**Crystals that contain sulfur, with maximum atomic spin moment, volume per atom and band gap**

This table holds calculated maximum atomic spin moment, volume per atom and band gap for 9 crystals that contain sulfur. The method is r2SCAN+rVV10, and the program is the unnamed code. The mean atomic mass is not a calculated result. It follows from the formula.

```
crystal	structure	max. spin moment of an atom (μB)	volume per atom (Å³)	band gap (eV)	mean atomic mass (u)
MgMnS2	P-4m2	4.1	21.8	2.91	36
MnS2	R-3m	3.1	20.1	0.46	40
MnGa2S4	P-3m1	4.4	20.6	0.38	46
MnCdCu4Sn2S8	Amm2	4.2	20.5	0.24	57
V2TeSe2S	P3m1	1.4	21.2	0.00	70
NbReS4	P-6m2	0.3	18.6	0.00	68
CrGa2S4	P-3m1	3.5	20.2	0.00	46
Ti2VSe2S4	P3m1	1.2	19.6	0.00	48
Ga2CoS4	P-3m1	1.1	19.0	0.00	47
```

Crystals with a larger volume per atom mostly have a larger maximum atomic spin moment too. MgMnS2 and MnGa2S4 go against this. MgMnS2 has the larger volume per atom, 21.8 Å³ to 20.6 Å³, while its maximum atomic spin moment of 4.1 μB is smaller than the 4.4 μB of MnGa2S4. A further exception is V2TeSe2S compared with MnCdCu4Sn2S8. By volume per atom, V2TeSe2S comes out ahead with 21.2 Å³ against 20.5 Å³. Its maximum atomic spin moment is nonetheless smaller, 1.4 μB against 4.2 μB. If we group by whether the crystals contain manganese, the 4 that do average 4.0 μB in maximum atomic spin moment, and the others 1.5 μB. The maximum atomic spin moment ranges from 0.3 μB for NbReS4 up to 4.4 μB for MnGa2S4.